## Calculated volume per atom and density of crystals of space group P3m1

Table 1 gives calculated values of volume per atom and density for 15 crystals of space group P3m1. The calculations used PBEsol and were run in the unnamed plane-wave code.

| crystal | volume per atom (Å³) | density (g/cm³) |
|---|---|---|
| ZnCd7Te8 | 33.3 | 5.8 |
| Al2InSbAs2 | 26.5 | 4.6 |
| Mg3Hg3SeS5 | 24.5 | 5.2 |
| Al2InAs2P | 23.7 | 4.1 |
| Si4Ge5Sn2C | 21.6 | 4.7 |
| GeSnPb3C3 | 20.7 | 8.5 |
| Al3BAs4 | 20.5 | 4.0 |
| Zr2TaSiC4 | 14.0 | 6.5 |
| CuAgIr | 14.0 | 14.3 |
| MoSiC2 | 11.4 | 5.4 |
| AlMoN2 | 11.0 | 5.7 |
| NbSi5C6 | 10.9 | 3.9 |
| MnFeCo4Ni2 | 10.4 | 9.3 |
| V3W4N7 | 9.4 | 12.5 |
| ScAlB2N4 | 9.0 | 3.5 |

The density and the volume per atom do not appear to be related in any clear way in these data. The density follows directly from the mean atomic mass and the volume per atom. It is their quotient. A factor of 1.6605 converts u/Å³ into g/cm³. The 5 crystals that contain aluminium have a mean density of 4.4 g/cm³. The remaining crystals average 7.6 g/cm³.